Crystals of space group P4/mbm: computed mean nearest-neighbour distance and density

We calculated mean nearest-neighbour distance and density for 11 crystals of space group P4/mbm with SevenNet-0 in SevenNet 0.13.0, and the results are collected in the table below. Keep in mind that the mean atomic mass is taken from the formula rather than calculated.

```
crystal    mean atomic mass (u)  mean nearest-neighbour distance (Å)  density (g/cm³)
Ti2VSi2                   40.57                                2.471            4.628
Sr2NiTeO6                 45.75                                2.089            5.800
V3B2                      34.89                                2.088            5.828
LiTaO3                    47.18                                2.067            6.747
Ti2TaSi2                  66.57                                2.514            7.190
La2InNi2                 102.01                                2.815            7.463
Nb3B2                     60.07                                2.241            7.747
Ce2InNi2                 102.49                                2.790            8.295
FeMo2B2                   53.87                                2.149            8.483
Lu2InNi2                 116.43                                2.690           10.192
Ta3B2                    112.89                                2.243           14.702
```

In most cases a higher density goes along with a higher mean atomic mass. Compare FeMo2B2 with La2InNi2: FeMo2B2 has the higher density, 8.483 g/cm³ against 7.463 g/cm³, and still its mean atomic mass is lower, 53.87 u against 102.01 u. La2InNi2 has the heavier atoms, but FeMo2B2 is still denser. The atoms of La2InNi2 each take up 22.70 Å³, while those of FeMo2B2 take up 10.55 Å³. Ta3B2 comes out on top for density with 14.702 g/cm³, while Ti2VSi2 sits at the bottom with 4.628 g/cm³. The density climbs steadily through V3B2 5.828 g/cm³, Nb3B2 7.747 g/cm³, Ta3B2 14.702 g/cm³, as one element moves down its group.